For 9 crystals of space group R-3m, the density of states near the Fermi level and volume per atom were calculated with the unnamed code at the HSE06 level and are given in the table.

| crystal | DOS within 0.2 eV of the Fermi level (states/eV per atom) | volume per atom (Å³) |
|---|---|---|
| YHfN2 | 0.184 | 12.80 |
| MgSn2As2 | 0.242 | 24.08 |
| MgSn2P2 | 0.253 | 22.26 |
| MgSn2Sb2 | 0.257 | 28.30 |
| Ti4C3O | 0.282 | 9.96 |
| HfTiN2 | 0.324 | 10.49 |
| Pt4GeTe5 | 0.388 | 21.71 |
| Pt4GeS5 | 0.400 | 15.98 |
| Y2C | 0.567 | 23.06 |

The values show no clear connection between volume per atom and density of states near the Fermi level. Of all crystals in the table, MgSn2Sb2 has the largest volume per atom, at 28.30 Å³. Ti4C3O has the smallest, at 9.96 Å³. In the series MgSn2P2 22.26 Å³, MgSn2As2 24.08 Å³, MgSn2Sb2 28.30 Å³, one element is replaced by the next one down its group, and the volume per atom increases at every step.